Calculations were carried out with VASP at the PBE level for 6 crystals that contain germanium. The mean nearest-neighbour distance, minimum optical phonon frequency and maximum zone-centre phonon frequency without LO shift obtained are listed below.

```
crystal           mean nearest-neighbour distance (Å)  min. optical phonon at Γ (cm⁻¹)  max. phonon at Γ, no LO shift (cm⁻¹)
Ge2BiSbTe5 (Cm)                                  2.87                            -52.9                                 161.0
WGe (WC type)                                    2.59                            212.3                                 271.2
HgGeAsN (P3m1)                                   2.13                             46.0                                 628.2
Ga2Ge2O7 (Fd-3m)                                 1.94                           -109.1                                 830.5
GeC (R-3m)                                       1.79                            134.7                                 921.2
GeO2 (P4_32_12)                                  1.77                             66.8                                 889.0
```

Crystals with a higher maximum zone-centre phonon frequency without LO shift tend to have a smaller mean nearest-neighbour distance. A departure from this tendency is seen for GeC and GeO2. Although the maximum zone-centre phonon frequency without LO shift of GeC (921.2 cm⁻¹) is higher than that of GeO2 (889.0 cm⁻¹), its mean nearest-neighbour distance is larger, at 1.79 Å against 1.77 Å. The extremes of the mean nearest-neighbour distance are given by Ge2BiSbTe5 with 2.87 Å at the upper end and by GeO2 with 1.77 Å at the lower end. Negative entries in the phonon frequency table denote imaginary frequencies. Their presence indicates that the structure is unstable in the form considered.